For 16 crystals that contain chlorine we calculated the band gaps with PBE, using VASP. The results are collected in the table below. Unlike the other columns, the mean atomic mass is obtained from the formula rather than from the calculations.

| crystal | structure | mean atomic mass (u) | band gap (eV) |
|---|---|---|---|
| InAuAsCl | Pmn2_1 | 105.54 | 0.0 |
| Na4MnTe2Cl2 | I4/mmm | 52.56 | 0.0 |
| InH2Cl | P6/mmm | 38.07 | 0.0 |
| CsKTaCl6 | F-43m | 62.85 | 0.0 |
| Mn2NCl | R-3m | 39.83 | 0.0 |
| Cu2NCl | P4_2 | 44.14 | 0.0 |
| Rb2Ge2I3Cl3 | Pmmm | 80.32 | 0.2 |
| CuCl | rock salt | 49.50 | 0.3 |
| La3PrCl4O4 | I4mm | 63.62 | 0.4 |
| Na4MnNiCl8 | P2/m | 34.94 | 0.6 |
| MgZnCl4 | I4_1/amd | 38.58 | 1.6 |
| Li4AgCl5 | I4/mmm | 31.29 | 1.8 |
| Li5NCl2 | P2/m | 14.95 | 2.0 |
| Cs2LaTlCl6 | Fm-3m | 82.18 | 3.9 |
| Na2ICl | P4/mmm | 52.08 | 4.0 |
| Y2BrClO2 | P4mm | 54.19 | 4.7 |

The band gap gives no useful indication of the mean atomic mass for the crystals listed here.